**Results for aluminium vacancies: outward shift of the neighbours, maximum shift of a host atom and defect formation energy**

We ran PBEsol calculations in the unnamed plane-wave code for 9 aluminium vacancies. The table gives the resulting outward shift of the neighbours, maximum shift of a host atom and defect formation energy for each of them.

```
crystal	crystal structure	defect	mean outward shift of neighbours (Å)	max. shift of a host atom (Å)	defect formation energy (eV)
GaAlN2	P3m1	Al vacancy (site 1 of 3), cell of 47 atoms	0.229	0.26	9.1
Al2GaIn3N6	Cm	Al vacancy, cell of 35 atoms	0.361	0.41	8.8
Sc2Al2InN5	R3m	Al vacancy (site 1 of 2), cell of 39 atoms	0.113	0.14	7.8
Sc3Al2InN6	P3m1	Al vacancy (site 2 of 2), cell of 47 atoms	0.132	0.16	7.4
Al2O3	C2/m	Al vacancy (6-fold site), cell of 29 atoms	0.205	0.36	5.1
AlGa3P2N2	Cm	Al vacancy, cell of 31 atoms	0.248	0.56	3.8
AlIr	CsCl type	Al vacancy, cell of 63 atoms	0.014	0.07	1.7
AlCuAg	Imm2	Al vacancy, cell of 26 atoms	-0.074	0.30	1.3
AlAs	NiAs type	Al vacancy, cell of 71 atoms	0.028	0.20	1.2
```

In most cases, the crystal with the larger outward shift of the neighbours also has the higher defect formation energy. The Al vacancy in AlGa3P2N2 and the Al vacancy in Sc2Al2InN5 go against this tendency. With an outward shift of the neighbours of 0.248 Å, the Al vacancy in AlGa3P2N2 is above the Al vacancy in Sc2Al2InN5 (0.113 Å), while the defect formation energy of the Al vacancy in AlGa3P2N2, 3.8 eV, is lower than that of the Al vacancy in Sc2Al2InN5, 7.8 eV. Of all crystals here, the Al vacancy in AlAs comes out with the lowest defect formation energy, 1.2 eV. At the other end is the Al vacancy in GaAlN2, with 9.1 eV. We treat neutral defects only, with energies for atoms exchanged with the pure elements.